**Volume per atom, density and formation energy of crystals of two elements**

Listed below are the volume per atom, density and formation energy of 8 crystals of two elements, as calculated with BEEF-vdW in VASP 6.6.1.

| crystal | structure | volume per atom (Å³) | density (g/cm³) | formation energy (eV/atom) |
|---|---|---|---|---|
| MnN | zinc blende | 9.8 | 5.86 | −0.2406 |
| WO2 | fluorite | 10.2 | 11.70 | −1.3442 |
| HfO2 | P2_1/c | 11.7 | 9.92 | −3.5929 |
| Ni4W | I4/m | 11.9 | 11.72 | −0.0858 |
| Cu2W | P6/mmm | 13.4 | 12.81 | 0.4207 |
| AlPd3 | I4/mcm | 15.3 | 9.42 | −0.6153 |
| Si3As4 | P6_3/m | 25.8 | 3.53 | 0.2408 |
| PbSe2 | I4/mcm | 28.6 | 7.07 | −0.3543 |

If you sort the crystals by density, the volume per atom does not rise or fall in any clear pattern. Dividing the mean atomic mass by the volume per atom gives the density. For mass in u and volume in Å³, the factor 1.6605 turns this into g/cm³.